I used the unnamed code with PBE to calculate the effective electron mass and density of 9 crystals that contain zinc. The table collects the results.

\begin{tabular}{lrr}
\hline
crystal & electron mass (mₑ) & density (g/cm³) \\
\hline
ZnCdTe2 (P3m1) & 0.063 & 5.47 \\
Zn2CdTe3 (P3m1) & 0.066 & 5.47 \\
MgZn4CdO6 (P3m1) & 0.149 & 5.26 \\
Mg4Zn2CdO7 (C2/m) & 0.254 & 5.15 \\
CaZn4CdO6 (Cm) & 0.184 & 5.09 \\
Mg3Zn5Te8 (Cm) & 0.118 & 4.70 \\
MgZn2Se3 (Pmm2) & 0.125 & 4.40 \\
Mg2ZnSi3N6 (P31m) & 0.266 & 3.57 \\
Mg6ZnS7 (R-3m) & 0.414 & 2.92 \\
\hline
\end{tabular}

As a rule, the effective electron mass falls as the density rises in this table, though not in every case. I note Mg4Zn2CdO7 and MgZn2Se3 as one departure from the rule. The density of Mg4Zn2CdO7 (5.15 g/cm³) is higher than that of MgZn2Se3 (4.40 g/cm³), and still its effective electron mass, 0.254 mₑ, is larger than 0.125 mₑ.

MgZn4CdO6 and Mg3Zn5Te8 also go against the tendency: MgZn4CdO6 has the higher density (5.26 g/cm³ against 4.70 g/cm³), yet its effective electron mass is larger than that of Mg3Zn5Te8 (0.149 mₑ against 0.118 mₑ). Separating out the 5 crystals that contain cadmium gives a mean density of 5.29 g/cm³ for them and 3.90 g/cm³ for the rest. The densities here are probably slightly too low, since PBE usually gives volumes slightly larger than measured.